The table lists the mean nearest-neighbour distance and density of 17 crystals that contain iridium, calculated with r2SCAN in the unnamed plane-wave code. The mean atomic mass is not a calculated result but follows from the chemical formula.

```
crystal	mean nearest-neighbour distance (Å)	density (g/cm³)	mean atomic mass (u)
TaIr5 (C2/m)	2.7285	21.5	190
TiIr7 (Fm-3m)	2.7198	20.3	174
Zr3Al3PdIr2 (P-62m)	2.6699	9.0	94
IrRu2 (CdI2 type)	2.6537	15.9	131
Al4Pt3Ir (R3)	2.5702	12.8	111
RhIrW6 (Pm-3)	2.5639	18.8	175
Al5Ir (I4/mcm)	2.5638	5.5	55
Ir2Si2Ge (I4/mmm)	2.5117	10.7	103
NiIr3Si2Ge2 (Fmm2)	2.4653	12.6	105
Ti2IrSi2 (P4/mbm)	2.4610	7.8	69
Ni3Ir5Ge4 (Pmm2)	2.4551	14.6	119
Zr2Ni2IrRuSi4 (C222)	2.4381	8.1	71
PdIrSi (P-62m)	2.4112	12.8	109
Ni5Pd2IrSi8 (Cm)	2.3168	7.4	58
Ir3SnO8 (Immm)	1.9791	10.3	69
TiIrO4 (Cmmm)	1.9717	7.9	51
NbIrRu2O8 (Imm2)	1.9689	7.8	51
```

TaIr5 has the largest mean nearest-neighbour distance in the table at 2.7285 Å, while NbIrRu2O8 has the smallest at 1.9689 Å. Crystals with a higher mean atomic mass tend to have a larger mean nearest-neighbour distance as well.

PdIrSi departs from this trend: its mean atomic mass of 109 u exceeds the 55 u of Al5Ir, yet its mean nearest-neighbour distance of 2.4112 Å is smaller than the 2.5638 Å of Al5Ir. A further exception is Ni3Ir5Ge4: its mean atomic mass is higher than that of Zr3Al3PdIr2 (119 u against 94 u), yet its mean nearest-neighbour distance is smaller (2.4551 Å against 2.6699 Å).